Here you will find 8 crystals of four elements, each with its volume per atom, effective electron mass and effective hole mass. None of these values are measured. They come from r2SCAN calculations run in GPAW.

| crystal | volume per atom (Å³) | electron mass (mₑ) | hole mass (mₑ) |
|---|---|---|---|
| CsSnI2Cl (P4/mmm) | 43.59 | 0.09 | 0.05 |
| AlGaIn2Sb4 (I-42m) | 31.84 | 0.04 | 0.09 |
| AlGaIn2Sb4 (Cm) | 31.81 | 0.04 | 0.08 |
| Mg5HgTe3S3 (P3m1) | 28.52 | 0.24 | 0.54 |
| CdAg2SiS4 (I-42m) | 22.34 | 0.21 | 0.98 |
| YNbNi2Sn2 (R3m) | 19.45 | 0.53 | 0.79 |
| CsKH2F4 (I422) | 16.35 | 0.54 | 3.16 |
| Si3Ge2CN8 (Pm) | 10.35 | 0.49 | 1.16 |

As a rule, the volume per atom is smaller where the effective hole mass is larger. This is a tendency, not a strict law. AlGaIn2Sb4 (I-42m) and AlGaIn2Sb4 (Cm) are an example where the tendency fails: the effective hole mass of AlGaIn2Sb4 (I-42m) is larger (0.09 mₑ against 0.08 mₑ), and still its volume per atom, 31.84 Å³, is larger than the 31.81 Å³ found for AlGaIn2Sb4 (Cm).

Some of the crystals listed exist only on paper. Calculations like these do not show which of them can be made.